## Calculated band gaps of crystals of four elements

We calculate the band gaps of 16 crystals of four elements with optB88-vdW, using VASP 6.6.1, and collect the results in the table below. Before these calculations, the crystal structures are relaxed with HSE06. The mean atomic mass is fixed by the formula and needs no calculation.

| crystal | structure | band gap (eV) | mean atomic mass (u) |
|---|---|---|---|
| Y2ScAlO6 | C2/m | 4.331 | 34.6 |
| La2ScAlO6 | C2/m | 4.108 | 44.6 |
| Lu2ScAlO6 | C2/m | 3.968 | 51.8 |
| Lu3Si5N9O | Pbcm | 2.753 | 44.9 |
| Y3Si5N9O | Pbcm | 2.579 | 30.5 |
| ScAlGa2O6 | C2/m | 1.958 | 30.7 |
| ScAlIn2O6 | C2/m | 1.736 | 39.8 |
| ZnAl4As4Se | R3m | 1.520 | 55.2 |
| MgAl4As4Se | R3m | 1.473 | 51.1 |
| Al3Si5N9O | Pbcm | 1.435 | 20.2 |
| Ca2GaAgSe4 | I-42m | 1.245 | 71.7 |
| CaAl4As4Se | R3m | 1.113 | 52.7 |
| Al4HgAs4Se | R3m | 0.997 | 68.7 |
| Mg2CdHg2Te5 | C222_1 | 0.532 | 120.0 |
| CdCu2SiTe4 | I-42m | 0.353 | 97.2 |
| Al4CoAs4Se | R3m | 0.000 | 54.6 |

Crystals with a higher mean atomic mass tend to have a smaller band gap, although the trend is not strict. Compared with Al3Si5N9O, Lu2ScAlO6 has a higher mean atomic mass (51.8 u against 20.2 u) but a larger band gap (3.968 eV against 1.435 eV), contrary to the trend.